For 12 point defects in crystals that contain indium, the maximum shift of a host atom, outward shift of the neighbours and defect formation energy were calculated with SevenNet-0 using SevenNet, and the results are gathered in the following table.

| crystal | crystal structure | defect | max. shift of a host atom (Å) | mean outward shift of neighbours (Å) | defect formation energy (eV) |
|---|---|---|---|---|---|
| AlIn5N6 | P3m1 | N vacancy (site 6 of 6), cell of 35 atoms | 0.329 | 0.3 | 1.955 |
| AlInO3 | R32 | O vacancy (next to 2 Al and 2 In), cell of 39 atoms | 0.407 | -0.1 | 3.391 |
| ScInO3 | R3m | Sc vacancy, cell of 34 atoms | 0.126 | 0.1 | 13.191 |
| AlInP2 | P-4m2 | P-on-Al antisite, cell of 32 atoms | 0.060 | -0.1 | 1.768 |
| In2PN | P3m1 | N vacancy, cell of 35 atoms | 0.714 | -0.1 | -0.218 |
| Na3In2Ag | Fd-3m | Ag vacancy, cell of 23 atoms | 0.082 | 0.0 | 0.540 |
| Y2ScInN4 | R3m | In-on-Y antisite (site 1 of 2), cell of 32 atoms | 0.037 | 0.0 | 3.754 |
| Ga3InO6 | R3 | Ga vacancy (site 2 of 3), cell of 39 atoms | 0.214 | 0.2 | 8.316 |
| InAgPt3O8 | R3m | O vacancy (site 4 of 4), cell of 25 atoms | 0.222 | -0.1 | 1.933 |
| LiInO | Cmmm | Li vacancy, −0.8% biaxial strain in the (110) plane, cell of 23 atoms | 0.219 | 0.2 | 2.208 |
| Al2GaInO6 | R3 | In vacancy, cell of 39 atoms | 0.197 | 0.1 | 6.981 |
| La2MgIn9 | P-3m1 | Mg-on-In antisite (next to 8 In, 3 La and 1 Mg), cell of 36 atoms | 0.100 | 0.0 | 0.227 |

No clear relation between the maximum shift of a host atom and the defect formation energy emerges from these results. Within this set, the N vacancy in In2PN has the largest maximum shift of a host atom, at 0.714 Å, whereas the In-on-Y antisite in Y2ScInN4 has the smallest maximum shift of a host atom, at 0.037 Å. Here the defects carry no charge, and their energies are defined with respect to atoms exchanged with the pure elements.